**Band gaps of crystals of space group R-3**

Calculated values, PBE in GPAW 26.7.0: band gaps for 10 crystals of space group R-3, one row per crystal. I used structures relaxed beforehand with r2SCAN. I took the mean atomic mass from the formula, not from the calculations.

```
crystal   mean atomic mass (u)  band gap (eV)
CaZnC2O6                    23           4.10
MnZnC2O6                    24           2.22
ZnCdC2O6                    30           3.32
Al10CuMo                    36           0.00
KSbO3                       42           3.04
TaAl10Cu                    43           0.00
AgSbO3                      56           0.19
TlMo6Se8                    94           0.00
Sn                         119           0.00
La3Pt2                     161           0.00
```

I split the table: the 3 crystals that contain carbon average 3.21 eV in band gap, the remaining ones 0.46 eV. I see a tendency for the mean atomic mass to be lower where the band gap is larger. Compare AgSbO3 and Al10CuMo. The band gap of AgSbO3 is larger (0.19 eV against 0.00 eV), and still its mean atomic mass is higher (56 u against 36 u).

These calculations don't tell me whether all of these crystals can actually be made. Some exist only on paper.